This table covers 12 crystals that contain hafnium. The volume per atom and maximum zone-centre phonon frequency without LO shift shown for each were computed with SevenNet-l3i5+D3(BJ), and the runs were done in SevenNet.

| crystal | volume per atom (Å³) | max. phonon at Γ, no LO shift (cm⁻¹) |
|---|---|---|
| Hf2NiPtGe2 (P-4m2) | 17.76 | 245.4 |
| HfTiI8 (P2) | 37.57 | 248.9 |
| HfSn2Se5S (Cm) | 25.00 | 287.2 |
| Hf3TiS8 (P2/m) | 20.80 | 351.9 |
| ZrHfCl4F4 (P2) | 22.33 | 644.0 |
| MgHf2CdO6 (R3) | 12.29 | 659.9 |
| HfZn2GeO6 (R3) | 10.67 | 725.3 |
| HfGeO4 (P-4m2) | 10.63 | 740.0 |
| Sc2HfGeO7 (Cmc2_1) | 11.83 | 796.4 |
| BaCaHf2O6 (P4/mmm) | 14.10 | 800.8 |
| Mg2ZrHfO6 (P4/mmm) | 13.61 | 849.3 |
| HfGe5N8 (I-4) | 12.09 | 856.2 |

The volume per atom spans from 10.63 Å³ for HfGeO4 to 37.57 Å³ for HfTiI8. As a rule, the volume per atom is smaller where the maximum zone-centre phonon frequency without LO shift is higher, with some exceptions. The trend does not hold for Mg2ZrHfO6 and HfZn2GeO6. With 849.3 cm⁻¹ against 725.3 cm⁻¹, Mg2ZrHfO6 has the higher maximum zone-centre phonon frequency without LO shift, and still its volume per atom, at 13.61 Å³, is larger than that of HfZn2GeO6, at 10.67 Å³.

These calculations do not settle whether each crystal can be made. A few of them have so far been described only on paper.